### A table of width of the top valence band, shortest interatomic distance and band gap for crystals with the cubic perovskite structure that contain oxygen

We calculated the width of the top valence band, shortest interatomic distance and band gap of 8 crystals with the cubic perovskite structure that contain oxygen with PBEsol, using the unnamed code, and collected the results in the table.

| crystal | top valence band width (eV) | shortest distance (Å) | band gap (eV) |
|---|---|---|---|
| PbTiO3 | 1.3 | 1.960 | 1.6 |
| SrZrO3 | 0.9 | 2.065 | 3.3 |
| KTaO3 | 1.1 | 1.993 | 2.1 |
| CaTiO3 | 1.1 | 1.920 | 1.9 |
| SrHfO3 | 0.8 | 2.053 | 3.7 |
| AgNbO3 | 1.2 | 1.975 | 1.4 |
| BaTiO3 | 1.0 | 1.985 | 1.8 |
| TaTlO3 | 2.4 | 2.017 | 0.6 |

The band gap ranges from 0.6 eV for TaTlO3 up to 3.7 eV for SrHfO3. Where the band gap is larger, the width of the top valence band is usually smaller. Not every pair follows this. For KTaO3 and BaTiO3 the band gap is 2.1 eV and 1.8 eV, and the width of the top valence band is 1.1 eV and 1.0 eV, so KTaO3 has the larger band gap but the larger width of the top valence band.